### Computed density and formation energy of crystals of space group P4/mmm

The density and formation energy of 12 crystals of space group P4/mmm were calculated with r2SCAN in VASP and are gathered in the table that follows. The mean atomic mass in the table is not a calculated result but follows directly from the chemical formula.

| crystal | mean atomic mass (u) | density (g/cm³) | formation energy (eV/atom) |
|---|---|---|---|
| Ga2SbP | 73.05 | 5.93 | 0.14 |
| In3Ag | 113.08 | 8.09 | 0.01 |
| SnPbTe2 | 145.28 | 7.19 | −0.39 |
| NbMoCN | 53.72 | 8.42 | −0.51 |
| TiAlRu2 | 69.25 | 8.28 | −0.83 |
| Mg2ZnCdSe4 | 67.79 | 5.40 | −0.99 |
| W2MoO9 | 50.64 | 6.11 | −2.19 |
| TiVPb2O6 | 60.92 | 8.47 | −2.34 |
| Ba2TaIrO6 | 74.38 | 9.11 | −2.62 |
| SrNb2PbO6 | 57.66 | 7.22 | −2.68 |
| KScZr2O6 | 36.25 | 4.45 | −3.18 |
| Ba2HfNbO6 | 64.21 | 7.55 | −3.44 |

Whatever the density, the mean atomic mass varies without any evident dependence on it in this set. A near match in density (7.19 g/cm³ for SnPbTe2, 7.22 g/cm³ for SrNb2PbO6) does not carry over to the mean atomic mass, which is 145.28 u for SnPbTe2 and 57.66 u for SrNb2PbO6.